Below are 17 crystals that contain bismuth with their maximum zone-centre phonon frequency without LO shift and shear modulus, all computed at the SevenNet-0+D3(BJ) level using SevenNet.

```
crystal             max. phonon at Γ, no LO shift (cm⁻¹)  shear modulus (GPa)
Cs4TaBiF12 (P-3m1)                                 652.5                    5
InCdBiTe (R3m)                                     149.1                    8
BiSbS2I2 (Pmn2_1)                                  280.4                    9
BiSb3Te3S3 (Cm)                                    232.2                   10
Bi2Sb2Te3S3 (R3m)                                  225.7                   11
Bi2Sb4Te7Se2 (Cm)                                  166.7                   13
BiSbTe3 (P2/m)                                     156.9                   13
Bi2TeSe (P3m1)                                     153.2                   14
Bi4Se3S3 (C2/m)                                    225.3                   15
Li6LaYBi4 (P2/m)                                   337.1                   16
RbKBi2F8 (P2/m)                                    420.3                   22
GaInBi2O6 (P-6m2)                                  609.1                   37
Bi3AsO7 (P-1)                                      657.6                   40
AlGaBi2O6 (P-6m2)                                  745.2                   43
TaBi3O7 (P-1)                                      803.3                   43
NaZr2BiO6 (P4/mmm)                                 763.1                   57
LiTi2BiO6 (P4/mmm)                                 778.6                   70
```

Looking across the table, maximum zone-centre phonon frequency without LO shift and shear modulus mostly move together, a higher maximum zone-centre phonon frequency without LO shift usually meaning a higher shear modulus. Cs4TaBiF12 runs against this trend: its maximum zone-centre phonon frequency without LO shift is higher than that of Bi2TeSe (652.5 cm⁻¹ against 153.2 cm⁻¹), yet its shear modulus, at 5 GPa, is lower than the 14 GPa of Bi2TeSe. Likewise, the shear modulus of BiSbS2I2 is lower than that of Bi2Sb4Te7Se2 (9 GPa against 13 GPa), even though BiSbS2I2 has the higher maximum zone-centre phonon frequency without LO shift, 280.4 cm⁻¹ compared with 166.7 cm⁻¹.